## Results for point defects in crystals that contain silicon: density of states near the Fermi level and substitution energy

r2SCAN calculations in the unnamed code gave the density of states near the Fermi level and substitution energy listed here for 9 point defects in crystals that contain silicon.

| crystal | crystal structure | defect | DOS within 0.4 eV of the Fermi level (states/eV per atom) | substitution energy (eV) |
|---|---|---|---|---|
| Si2Ge2SnC | Cm | P-doped, cell of 36 atoms | 0.13 | −2.475 |
| Si3Sn | P2_1/m | Ga-doped, cell of 32 atoms | 0.12 | −0.898 |
| ZnAg6Si | Pmm2 | In-doped, cell of 32 atoms | 0.26 | 0.037 |
| ZrPt3Si4 | Pm | As-doped, cell of 32 atoms | 0.43 | 0.163 |
| NiSi | Pnma | Ga-doped, cell of 32 atoms | 0.26 | 0.188 |
| Ta2Si | I4/mcm | Mo-doped, cell of 24 atoms | 0.56 | 0.466 |
| Sr2Ni2SiGe | Pmm2 | Al-doped, cell of 24 atoms | 0.76 | 0.900 |
| YRu2Si2 | I4/mmm | Ca-doped, cell of 25 atoms | 0.44 | 1.089 |
| TiSi | Pnma | Sb-doped, cell of 32 atoms | 0.45 | 5.269 |

In density of states near the Fermi level, the table spanned 0.12 states/eV per atom (Ga-doped Si3Sn) to 0.76 states/eV per atom (Al-doped Sr2Ni2SiGe). In most pairs of crystals, the one with the higher density of states near the Fermi level also had the higher substitution energy. The comparison of Mo-doped Ta2Si with Ca-doped YRu2Si2 ran the other way. With 0.56 states/eV per atom against 0.44 states/eV per atom, Mo-doped Ta2Si had the higher density of states near the Fermi level, yet its substitution energy of 0.466 eV was lower than the 1.089 eV of Ca-doped YRu2Si2. Likewise, Al-doped Sr2Ni2SiGe had a higher density of states near the Fermi level than Sb-doped TiSi (0.76 states/eV per atom against 0.45 states/eV per atom), while the substitution energy of Al-doped Sr2Ni2SiGe (0.900 eV) was lower than that of Sb-doped TiSi (5.269 eV). The energies listed are for neutral defects, where atoms were exchanged with the pure elements.